We calculate the Young's modulus, mean nearest-neighbour distance and formation energy of 13 crystals of space group Imm2 with PET-OMat-S, using UPET, and collect the results in the table below.

```
crystal     Young's modulus (GPa)  mean nearest-neighbour distance (Å)  formation energy (eV/atom)
CoRhRu                        343                               2.5800                        0.10
CuAuSn2                        73                               2.6765                       -0.12
TaVC2                         355                               2.1631                       -0.21
TaNbCrC3                      374                               2.1642                       -0.29
AlGa2As2N                     124                               2.2415                       -0.30
TaNbWC3                       447                               2.1999                       -0.31
TaNbMoC3                      440                               2.1987                       -0.35
MgCdHg3Te5                     36                               2.8611                       -0.36
Ti3Al8Mo                      159                               2.7129                       -0.37
AlGa2P3                       121                               2.3819                       -0.49
ZnCd3SeS3                      54                               2.4717                       -0.66
TaNb2CN2                      378                               2.1809                       -0.87
ZrHfTiN3                      340                               2.2111                       -1.78
```

Sorting by Young's modulus, we find that the mean nearest-neighbour distance mostly falls as the Young's modulus rises. TaNbWC3 departs from this tendency. Its Young's modulus is higher than that of TaVC2 (447 GPa against 355 GPa), but its mean nearest-neighbour distance is larger (2.1999 Å against 2.1631 Å). Another exception concerns CoRhRu and AlGa2As2N. The Young's modulus of CoRhRu reaches 343 GPa, while that of AlGa2As2N is 124 GPa, but the mean nearest-neighbour distance of CoRhRu is larger at 2.5800 Å compared with 2.2415 Å for AlGa2As2N. The Young's modulus is highest for TaNbWC3, at 447 GPa, and lowest for MgCdHg3Te5, at 36 GPa. For the 5 crystals that contain carbon, the mean Young's modulus is 399 GPa, compared with 156 GPa for the rest.